Listed here are 11 single layers together with their electron affinity and ionisation energy, each obtained from an SCAN calculation in VASP 6.6.1. Structural relaxation was done separately, with r2SCAN, prior to the calculations reported here.

| crystal | electron affinity (eV) | ionisation energy (eV) |
|---|---|---|
| CrAsS4 | 5.57 | 6.371 |
| Tl2O | 3.91 | 5.025 |
| AlTe | 3.24 | 4.999 |
| ZrHf2TiS8 | 5.48 | 6.620 |
| Zr2HfTiS8 | 5.50 | 6.647 |
| CdBr2 | 3.75 | 7.631 |
| SnPHO3 | 1.87 | 6.433 |
| GaTe | 4.00 | 5.150 |
| PbBr2 | 4.27 | 7.328 |
| Bi2S2O | 3.38 | 5.534 |
| CdPb2Br6 | 3.88 | 7.250 |

The highest ionisation energy in the set belongs to CdBr2 (7.631 eV), and the lowest belongs to AlTe (4.999 eV). No consistent pattern links the ionisation energy to the electron affinity among these crystals. Averaged over the 3 crystals that contain bromine, the ionisation energy is 7.403 eV, against 5.847 eV for the rest.